The table lists gap between filled and empty levels and maximum atomic spin moment for 13 point defects in crystals that contain aluminium. All values were calculated with HSE03 in VASP. Structures were taken from an earlier relaxation with r2SCAN.

```
crystal	crystal structure	defect	gap between filled and empty levels (eV)	max. spin moment of an atom (μB)
Al7As6P	R3m	As vacancy (site 6 of 6), cell of 41 atoms	0.00	0.07
Mg2AlIN2	I-4m2	N vacancy, cell of 29 atoms	0.19	0.10
AlGaB4N6	Pm	Zn-doped, cell of 24 atoms	0.09	0.31
Al3B4N7	R3m	4.76% C	0.89	0.33
Sc2AlInN4	Pmm2	In vacancy, cell of 31 atoms	0.00	0.35
AlInCdO4	Imma	N-doped, cell of 28 atoms	0.00	0.51
ScAl3O6	R3	16.7% N	2.07	0.55
Al5InN6	R3	Al vacancy (site 2 of 3), cell of 23 atoms	0.64	0.57
NbAlO4	I-4m2	Al-on-Nb antisite, cell of 30 atoms	1.79	0.69
Al6GaP7	Cm	Ti-doped, cell of 42 atoms	1.59	0.83
Al2GaInN4	P-42m	Ti-doped, cell of 32 atoms	0.70	0.89
Al6SbAs5	P3m1	Ti-doped, cell of 48 atoms	0.80	0.92
MnAl2O4	spinel	O vacancy, cell of 55 atoms	3.34	4.52
```

A larger gap between filled and empty levels tends to go with a larger maximum atomic spin moment. This is a tendency, not a strict rule. The tendency does not hold for ScAl3O6 with 16.7% N and Ti-doped Al2GaInN4. Here ScAl3O6 with 16.7% N has the larger gap between filled and empty levels, 2.07 eV against 0.70 eV, but a smaller maximum atomic spin moment, 0.55 μB against 0.89 μB. Mean gap between filled and empty levels: 1.80 eV for the 4 crystals that contain oxygen, 0.54 eV for the rest.